The band gap, density and volume per atom of 14 crystals of space group R3m were computed at the r2SCAN+rVV10+SOC level with the unnamed plane-wave code. The table below collects the results. The mean atomic mass was not a result of the calculations. It followed directly from the formula.

\begin{tabular}{lrrrr}
\hline
crystal & band gap (eV) & density (g/cm³) & mean atomic mass (u) & volume per atom (Å³) \\
\hline
ReTeS & 0.000 & 9.076 & 115 & 21.092 \\
GeBi2Te4 & 0.000 & 7.200 & 143 & 32.980 \\
In2GeTe4 & 0.000 & 6.426 & 116 & 29.999 \\
Sc2GeTe4 & 0.000 & 5.398 & 96 & 29.574 \\
GeSb2Te4 & 0.000 & 6.213 & 118 & 31.559 \\
TiSi8SnC10 & 0.000 & 3.824 & 26 & 11.104 \\
Cd2TeSe & 0.374 & 5.703 & 108 & 31.401 \\
Zn4PbTe5 & 0.414 & 5.922 & 111 & 31.032 \\
Zn4PbSe5 & 0.581 & 5.752 & 86 & 24.929 \\
ZnPbTeSe & 0.861 & 6.281 & 120 & 31.669 \\
MoTe2 & 0.887 & 7.528 & 117 & 25.819 \\
MoSe2 & 0.976 & 6.807 & 85 & 20.644 \\
TiSi4C5 & 1.122 & 3.377 & 22 & 10.830 \\
Si4SnC5 & 1.352 & 4.249 & 29 & 11.377 \\
\hline
\end{tabular}

GeBi2Te4 had the largest volume per atom in the table (32.980 Å³), and TiSi4C5 had the smallest volume per atom (10.830 Å³). Crystals with a higher mean atomic mass mostly had a larger volume per atom as well. One exception was MoTe2: its mean atomic mass was higher than that of Cd2TeSe (117 u against 108 u), yet its volume per atom was smaller (25.819 Å³ against 31.401 Å³). Of the entries, 3 contain carbon. Their mean volume per atom was 11.104 Å³, compared with 28.245 Å³ for the others. A similar mean atomic mass did not mean a similar volume per atom: ReTeS and In2GeTe4 had 115 u and 116 u, yet 21.092 Å³ and 29.999 Å³.